This table gives band gap and width of the top valence band for 6 crystals that contain calcium. The values are not measured. They were calculated with PBE, using the unnamed code. The mean atomic mass follows from the chemical formula alone, so it is not a calculated result.

| crystal | structure | mean atomic mass (u) | band gap (eV) | top valence band width (eV) |
|---|---|---|---|---|
| CaHfSe3 | cubic perovskite | 91.1 | 0.2 | 1.3 |
| CaAlSiH | P3m1 | 24.0 | 0.4 | 2.1 |
| CaS | rock salt | 36.1 | 2.4 | 1.5 |
| CaO | rock salt | 28.0 | 3.7 | 1.2 |
| CaSnF6 | R-3 | 34.1 | 5.5 | 0.2 |
| CaF2 | fluorite | 26.0 | 7.1 | 0.8 |

- When the crystals are compared by width of the top valence band, those with a larger width of the top valence band mostly have a smaller band gap.
- Compare CaAlSiH and CaHfSe3. CaAlSiH has the larger width of the top valence band, 2.1 eV against 1.3 eV. Its band gap, however, is larger: 0.4 eV against 0.2 eV.
- The width of the top valence band is largest for CaAlSiH, at 2.1 eV, and smallest for CaSnF6, at 0.2 eV.